Here are 14 crystals that contain indium. Their Poisson's ratio, maximum zone-centre phonon frequency without LO shift and mean nearest-neighbour distance were calculated with PET-MAD-S 1.6 in UPET. The mean atomic mass is not a computed result, it follows from the formula. Whether every crystal here can actually be made is not something these calculations tell you. Some are purely hypothetical.

```
crystal             Poisson's ratio  max. phonon at Γ, no LO shift (cm⁻¹)  mean nearest-neighbour distance (Å)  mean atomic mass (u)
Ga2In2SeS3 (Pm)                0.20                                 364.9                                2.447                  68.0
Lu2InN3 (P-3m1)                0.24                                 582.6                                2.338                  84.5
Ga4InAs4N (R3m)                0.26                                 576.3                                2.317                  70.7
Ga2InSb3 (Imm2)                0.26                                 212.9                                2.682                 103.3
GaIn2As3 (Imm2)                0.28                                 241.3                                2.520                  87.4
GaIn3Sb4 (Cm)                  0.28                                 200.3                                2.744                 112.7
Ga2InAsN2 (Cm)                 0.29                                 599.0                                2.073                  59.5
LiIn2BiSe2 (I-4m2)             0.29                                 328.8                                2.649                 100.6
In2SbP (P3m1)                  0.30                                 292.9                                2.628                  95.6
Al2In4PN5 (P3m1)               0.32                                 783.1                                2.080                  51.2
AlIn2Sb2N (I-4m2)              0.33                                 379.9                                2.454                  85.7
V2In4O7 (P-3m1)                0.37                                 870.3                                1.972                  51.8
NaIn5S8 (F-43m)                0.38                                 361.8                                2.553                  61.0
InAuS2 (P3m1)                  0.41                                 308.1                                2.458                  94.0
```

At 0.41, the Poisson's ratio of InAuS2 is the highest here. The Poisson's ratio of Ga2In2SeS3, 0.20, is the lowest. Sorting by the mean atomic mass does not sort the Poisson's ratio in any clear way. Mean Poisson's ratio: 0.26 for the 6 crystals that contain gallium, 0.33 for the others.